The volume per atom, density and formation energy of 13 crystals of space group P4/mmm were obtained from PBE+D4 calculations run in CP2K 2026.2, and the results are tabulated here.

```
crystal	volume per atom (Å³)	density (g/cm³)	formation energy (eV/atom)
BiSe3	25.557	7.24	0.17
AgSe3	21.614	6.62	0.11
AuSe3	21.557	8.36	0.07
TeSe	26.902	6.38	0.01
CaAg2H2Cl2	20.686	3.77	-0.38
Ba2CaBiN	31.370	5.69	-0.82
Cs2CaH2Cl2	32.430	2.77	-1.36
SrCaSbI	34.960	4.47	-1.36
Na4SrTe2F2	31.133	2.80	-1.57
Na4SrSe2F2	27.855	2.49	-1.72
NaCaO2	13.837	2.85	-1.85
CaLiO2	11.673	2.81	-2.02
K2NaBiF6	19.560	3.60	-2.57
```

The highest formation energy in the table, 0.17 eV/atom, was found for BiSe3. The lowest, −2.57 eV/atom, was found for K2NaBiF6. Where the density was higher, the formation energy was usually higher too. The tendency did not hold for K2NaBiF6 and Cs2CaH2Cl2. K2NaBiF6 had a density of 3.60 g/cm³ and a formation energy of −2.57 eV/atom, while Cs2CaH2Cl2 had 2.77 g/cm³ and −1.36 eV/atom, so the higher density came with the lower formation energy. A mean formation energy of −1.93 eV/atom was found for the 4 crystals that contain sodium, compared with −0.62 eV/atom for the remaining ones.

Not all of the crystals here are known to be makeable. Calculations of this kind did not decide this, and some exist only on paper.